**Crystals that contain cerium: band gaps**

Take 7 crystals that contain cerium. Their band gaps were worked out with r2SCAN in GPAW 26.7.0, and that is what the table shows. The starting point is a set of structures relaxed with PBEsol, a different method from the one behind these results. The mean atomic mass isn't a result of the calculations. It follows directly from the formula.

| crystal | structure | band gap (eV) | mean atomic mass (u) |
|---|---|---|---|
| CeSO | half-Heusler | 1.4 | 62.73 |
| CeTe | rock salt | 0.0 | 133.86 |
| Ba2CeZrO6 | P4/mmm | 2.7 | 60.20 |
| CeO2 | fluorite | 2.3 | 57.37 |
| Ce2O3 | P-3m1 | 0.0 | 65.65 |
| CeTeO | half-Heusler | 0.9 | 94.57 |
| CeO2 | rutile | 2.4 | 57.37 |

If you sort by mean atomic mass, the band gaps tend to drop as you go, so a higher mean atomic mass mostly goes with a smaller band gap. An exception is Ba2CeZrO6: its mean atomic mass is higher than that of CeO2 (fluorite) (60.20 u against 57.37 u), yet its band gap is larger (2.7 eV against 2.3 eV).